The values below are calculated with MACE-MPA-0 in MACE and cover the shear modulus, formation energy and elastic constant C11 of 11 crystals that contain selenium. The results do not reveal which of these crystals can be produced. Several of them remain purely theoretical.

| crystal | structure | shear modulus (GPa) | formation energy (eV/atom) | C11 (GPa) |
|---|---|---|---|---|
| BaSnSeO2 | P4/mmm | 42.56 | -1.55 | 147 |
| MgSe | rock salt | 42.11 | -1.25 | 116 |
| MgZnSe2 | R-3m | 31.27 | -0.82 | 113 |
| Fe2SbSe | P-6m2 | 38.77 | 0.03 | 113 |
| PdSe2 | Pa-3 | 24.99 | -0.28 | 101 |
| Ba4Se3O | Pm-3m | 24.91 | -2.00 | 86 |
| ScInSe3 | P6_3/mmc | 12.12 | -0.97 | 76 |
| Ge3Sn2Te4Se | R3m | 12.56 | -0.21 | 64 |
| Ca4As2Se | P-6m2 | 12.40 | -1.15 | 52 |
| RbYb2TlSe2S2 | R3m | 7.12 | -1.22 | 40 |
| LiInSe | P4/mmm | 7.08 | -0.50 | 36 |

In most cases, the crystal with the higher shear modulus also has the higher elastic constant C11. Ge3Sn2Te4Se departs from this trend: its shear modulus is higher than that of ScInSe3 (12.56 GPa against 12.12 GPa), yet its elastic constant C11 is lower (64 GPa against 76 GPa). BaSnSeO2 has the highest elastic constant C11 in the table (147 GPa), and LiInSe has the lowest elastic constant C11 (36 GPa).